### Summary of maximum atomic spin moment and density for crystals of space group I4/mmm that contain oxygen

This memo collects calculated maximum atomic spin moment and density for 10 crystals of space group I4/mmm that contain oxygen. The calculations were run with PBEsol in VASP 6.6.1.

\begin{tabular}{lrr}
\hline
crystal & max. spin moment of an atom (μB) & density (g/cm³) \\
\hline
K3Re2Br10O & 1.1 & 4.5 \\
Pr2NiO4 & 1.6 & 7.7 \\
Pr2CuO4 & 1.7 & 7.6 \\
Ba2Co2S2OF2 & 2.2 & 5.6 \\
Sr3Mn2O7 & 2.6 & 5.6 \\
Nd2CuO4 & 2.7 & 7.7 \\
Nd2PdO4 & 2.7 & 8.2 \\
Ba2Sc2MnO6 & 3.3 & 5.3 \\
Mn3Cd2O5 & 4.5 & 6.6 \\
Ca2Eu2As2O & 6.6 & 5.7 \\
\hline
\end{tabular}

In this table, the density and the maximum atomic spin moment show no clear relation to each other. At the upper end of the maximum atomic spin moment values is Ca2Eu2As2O, with 6.6 μB. At the lower end is K3Re2Br10O, with 1.1 μB. The density of Sr3Mn2O7 (5.6 g/cm³) is close to that of Ca2Eu2As2O (5.7 g/cm³), but the maximum atomic spin moment is clearly different, at 2.6 μB against 6.6 μB.